# A computational survey of formation energies in crystals of space group P3m1

For 7 crystals of space group P3m1, the formation energies were determined by calculation. The method was rev-vdW-DF2 and the code was VASP 6.6.1. Unlike the other columns, the mean atomic mass is determined by the formula and not by calculation.

| crystal | mean atomic mass (u) | formation energy (eV/atom) |
|---|---|---|
| GaInBN3 | 40 | 0.40 |
| NbSi5Ge3C3 | 41 | 0.16 |
| Si4Ge2PbC3 | 50 | 0.13 |
| MoSn3Se6S2 | 83 | -0.21 |
| Ga2Ge2Se2S3 | 60 | -0.43 |
| YGa4InN6 | 47 | -0.56 |
| TiTa2Sn2Se10 | 96 | -0.64 |

The mean atomic mass and the formation energy broadly move in opposite directions: where the former is higher, the latter is usually lower. One exception is MoSn3Se6S2 relative to YGa4InN6. The mean atomic mass is 83 u for MoSn3Se6S2 and 47 u for YGa4InN6, but the formation energy of MoSn3Se6S2, -0.21 eV/atom, is higher than the -0.56 eV/atom of YGa4InN6. Among the 3 crystals that contain selenium, the mean formation energy is -0.43 eV/atom. The remaining crystals have a mean of 0.03 eV/atom. Values of the formation energy range from -0.64 eV/atom for TiTa2Sn2Se10 to 0.40 eV/atom for GaInBN3.